We calculated minimum optical phonon frequency, longitudinal speed of sound and bulk modulus for 15 crystals of space group Cm that contain tellurium. All values come from MACE-MPA-0 calculations carried out in MACE.

```
crystal       min. optical phonon at Γ (cm⁻¹)  longitudinal speed of sound (km/s)  bulk modulus (GPa)
MgZn2Te2Se                                 39                               3.790               42.53
Zn4Cd2Te3S3                                31                               3.750               45.13
Zn2CdTe2S                                  47                               3.692               44.75
CdCu2SiTe3Se                               46                               3.635               47.30
Zn2CdTe2Se                                 45                               3.569               43.82
Mg2ZnCdTe4                                 32                               3.490               35.83
Cu2HgSiTe3Se                               34                               3.427               46.51
MgCd4Te4S                                  31                               3.294               36.64
Cd6TeSe5                                   29                               3.250               38.26
Cu2GeTe3                                   39                               3.220               41.59
Ge3TeSeS                                   38                               3.218               30.39
GaCd2CuTe4                                 33                               3.215               37.78
Mg3PbTe2Se2                                26                               3.164               29.66
Mg2Cd3HgTe6                                24                               3.106               33.33
Cd2Hg3Te3Se2                               24                               2.850               35.76
```

As a rule, though not without exceptions, the longitudinal speed of sound is higher for crystals whose bulk modulus is higher. A departure from this pattern is seen for Cu2HgSiTe3Se and MgZn2Te2Se. Their bulk moduli are 46.51 GPa and 42.53 GPa, so Cu2HgSiTe3Se has the higher bulk modulus, but the longitudinal speeds of sound are 3.427 km/s and 3.790 km/s, so the longitudinal speed of sound of Cu2HgSiTe3Se is lower.

In longitudinal speed of sound, the table spans from Cd2Hg3Te3Se2, at 2.850 km/s, up to MgZn2Te2Se, at 3.790 km/s. The 5 crystals that contain zinc have a mean longitudinal speed of sound of 3.658 km/s, compared with 3.238 km/s for the others.

The calculations describe the crystals as given, but they cannot show whether each one can be made, and some have so far existed only on paper.